**A table of basal-plane product of resistivity and mean free path, density, mean nearest-neighbour distance and Drude plasma energy for crystals that contain scandium**

In this section we turn to 13 crystals that contain scandium, whose basal-plane product of resistivity and mean free path, density, mean nearest-neighbour distance and Drude plasma energy were calculated with PBEsol using VASP and are set out in the table below.

<table>
<tr><th>crystal</th><th>basal-plane product of resistivity and mean free path (×10⁻¹⁶ Ω m²)</th><th>density (g/cm³)</th><th>mean nearest-neighbour distance (Å)</th><th>Drude plasma energy (eV)</th></tr>
<tr><td>Sc2GeTe (R-3m)</td><td>37.03</td><td>5.360</td><td>2.768</td><td>2.77</td></tr>
<tr><td>Sc2GeSe (R-3m)</td><td>29.40</td><td>4.988</td><td>2.702</td><td>2.92</td></tr>
<tr><td>ScNbC2 (R-3m)</td><td>26.28</td><td>5.852</td><td>2.236</td><td>3.33</td></tr>
<tr><td>Sc2GeS (R-3m)</td><td>22.39</td><td>4.324</td><td>2.644</td><td>2.98</td></tr>
<tr><td>ScAl (CsCl type)</td><td>20.02</td><td>3.189</td><td>2.898</td><td>3.48</td></tr>
<tr><td>ScS (NiAs type)</td><td>16.37</td><td>3.673</td><td>2.597</td><td>4.03</td></tr>
<tr><td>ScAg2 (I4/mmm)</td><td>15.63</td><td>8.011</td><td>2.878</td><td>4.37</td></tr>
<tr><td>ScAu2 (I4/mmm)</td><td>15.45</td><td>13.628</td><td>2.850</td><td>4.58</td></tr>
<tr><td>ScBe5 (P6/mmm)</td><td>11.82</td><td>2.432</td><td>2.252</td><td>5.13</td></tr>
<tr><td>ScVN2 (R-3m)</td><td>9.69</td><td>5.365</td><td>2.099</td><td>4.18</td></tr>
<tr><td>ScB2 (P6/mmm)</td><td>9.06</td><td>3.739</td><td>2.041</td><td>5.69</td></tr>
<tr><td>Sc2TiRu3 (P-3m1)</td><td>8.16</td><td>8.010</td><td>2.670</td><td>6.32</td></tr>
<tr><td>ScC2 (P6/mmm)</td><td>8.03</td><td>4.651</td><td>1.880</td><td>7.23</td></tr>
</table>

Among these crystals the Drude plasma energy is highest for ScC2, at 7.23 eV, and lowest for Sc2GeTe, at 2.77 eV. Comparing the basal-plane product of resistivity and mean free path with the Drude plasma energy, one finds that a larger basal-plane product of resistivity and mean free path goes with a lower Drude plasma energy in most of the table. A departure from this tendency is seen for ScAu2 and ScVN2. Of the two, ScAu2 has the larger basal-plane product of resistivity and mean free path, 15.45 ×10⁻¹⁶ Ω m² compared with 9.69 ×10⁻¹⁶ Ω m², whereas its Drude plasma energy, 4.58 eV, is higher than the 4.18 eV of ScVN2.